## Data on change in volume per atom, maximum gap near the Fermi level and distance to the site's neighbours for point defects in crystals that contain tungsten

This table gives the change in volume per atom, maximum gap near the Fermi level and distance to the site's neighbours of 13 point defects in crystals that contain tungsten. Every value was computed with PBE+D3(BJ) using the unnamed code.

```
crystal,crystal structure,defect,change in volume (%),max. gap near the Fermi level (eV),mean distance to neighbours (Å)
W3Se2S4,Cm,8.33% Cl,-0.006,0.813,2.487
WSe2,P6_3/mmc,"Bi-doped, −0.5% biaxial strain in the (0001) plane, cell of 24 atoms",1.997,0.635,2.868
WSeS,P-6m2,"Br-doped, cell of 48 atoms",-0.388,0.679,2.602
WMoS4,P-6m2,"11.1% Sb, +2.25% biaxial strain in the (0001) plane",-0.342,0.533,2.547
W2Mo2Se7S,Cm,"I-doped, cell of 24 atoms",1.610,0.548,2.759
WMoSe2S2,P-6m2,"Bi-doped, cell of 24 atoms",3.371,0.711,2.854
W2TeSe3,P3m1,11.1% P,-0.862,0.716,2.440
WS2,R3m,12.5% Sb,2.658,0.713,2.749
WMoSe4,P-6m2,"As-doped, cell of 24 atoms",-0.940,0.499,2.528
W2Se3S,Cm,25% Nb,0.312,0.789,2.547
WTeSe,Cm,"Nb-doped, cell of 24 atoms",0.620,0.657,2.713
WMoTe2Se2,P3m1,"I-doped, cell of 24 atoms",-0.295,0.288,2.760
W4Se5S3,Cm,"As-doped, cell of 24 atoms",-0.679,0.733,2.549
```

Bi-doped WMoSe2S2 has the largest change in volume per atom in the table, at 3.371 %, and As-doped WMoSe4 the smallest, at -0.940 %. As a rule, though not always, the entries with a larger distance to the site's neighbours also show a larger change in volume per atom. Consider As-doped W4Se5S3 and W3Se2S4 with 8.33% Cl. Although the distance to the site's neighbours of As-doped W4Se5S3 is larger (2.549 Å against 2.487 Å), its change in volume per atom is smaller: -0.679 % against -0.006 %.